**Crystals that contain ruthenium: band gaps**

Listed here are 8 crystals that contain ruthenium with their band gaps, as calculated with SCAN in GPAW. The structures used here had been relaxed beforehand with r2SCAN, not with the method of the calculations themselves. I did not calculate the mean atomic mass: it follows from the formula alone.

| crystal | band gap (eV) | mean atomic mass (u) |
|---|---|---|
| Al4NiRhRu2 (Pmm2) | 0.000 | 59.0 |
| AlRu (CsCl type) | 0.000 | 64.0 |
| NbRuP (half-Heusler) | 0.482 | 75.0 |
| RuGe2 (Cmce) | 0.000 | 82.1 |
| CuRuMo2 (P4mm) | 0.000 | 89.1 |
| NbRuAs (half-Heusler) | 0.545 | 89.6 |
| NbRuSb (half-Heusler) | 0.576 | 105.2 |
| NbRuBi (half-Heusler) | 0.666 | 134.3 |

Where one crystal has a higher mean atomic mass than another, its band gap is usually larger too. The band gap of CuRuMo2 is smaller than that of NbRuP (0.000 eV against 0.482 eV), even though CuRuMo2 has the higher mean atomic mass (89.1 u against 75.0 u). The mean atomic mass hardly differs between CuRuMo2 (89.1 u) and NbRuAs (89.6 u), yet the band gap does: 0.000 eV against 0.545 eV. The 4 crystals that contain niobium have a mean band gap of 0.567 eV. The others average 0.000 eV.